**Crystals of two elements compared by density and volume per atom**

This table summarises the density and volume per atom of 9 crystals of two elements. The values are not measured but were calculated with WC in Quantum ESPRESSO.

```
crystal    structure  density (g/cm³)  volume per atom (Å³)
Cs2O            R-3m            4.426                35.247
CdS      zinc blende            4.848                24.745
RuSi     zinc blende            5.869                18.273
CdS        rock salt            6.053                19.816
FeSi           P2_13            6.490                10.737
HfTe2      CdI2 type            8.330                28.819
In3Ni2         P-3m1            8.848                17.336
RhB        NiAs type            9.415                10.028
HfCr2       P6_3/mmc           10.860                14.398
```

As a rule, though with some exceptions, the crystals with a larger volume per atom are those with a lower density. HfTe2 departs from this tendency. Its volume per atom is larger than that of RuSi (28.819 Å³ against 18.273 Å³), yet its density is higher (8.330 g/cm³ against 5.869 g/cm³). The greater density of HfTe2 relative to RuSi, despite its larger volume per atom, follows from its mean atomic mass of 144.56 u, compared with 64.58 u. Density being mean atomic mass over volume per atom, no further explanation is required. Another such case is that of In3Ni2 and FeSi. The volume per atom of In3Ni2, 17.336 Å³, is larger than that of FeSi, 10.737 Å³, whereas the density of In3Ni2 (8.848 g/cm³) is higher than that of FeSi (6.490 g/cm³). It may appear surprising that In3Ni2 is denser than FeSi while occupying more volume per atom. The explanation lies in the mean atomic mass, which is 92.37 u for In3Ni2 and 41.97 u for FeSi. As density is mass over volume per atom, this difference fully accounts for the result. At the extremes of the table are HfCr2, whose density of 10.860 g/cm³ is the highest density listed, and Cs2O, whose density of 4.426 g/cm³ is the lowest density.